### Table of mean nearest-neighbour distance and density of states near the Fermi level for crystals of space group Pm-3

Calculated values of mean nearest-neighbour distance and density of states near the Fermi level are given for 10 crystals of space group Pm-3. All calculations were carried out in the unnamed plane-wave code at the r2SCAN level.

\begin{tabular}{lrr}
\hline
crystal & mean nearest-neighbour distance (Å) & DOS within 0.2 eV of the Fermi level (states/eV per atom) \\
\hline
CuPtMo6 & 2.51 & 0.825 \\
Ta7Ir & 2.66 & 0.794 \\
Ti6AlNi & 2.51 & 1.235 \\
RhIrMo6 & 2.55 & 1.194 \\
PtRhMo6 & 2.54 & 1.181 \\
Ti7Ir & 2.58 & 1.850 \\
AgPtMo6 & 2.56 & 0.870 \\
PtIrMo6 & 2.55 & 1.214 \\
RhIrW6 & 2.56 & 0.946 \\
Ta6AlNi & 2.62 & 1.278 \\
\hline
\end{tabular}

Within this set of crystals, the mean nearest-neighbour distance cannot be inferred from the density of states near the Fermi level, since no clear connection between the two is present.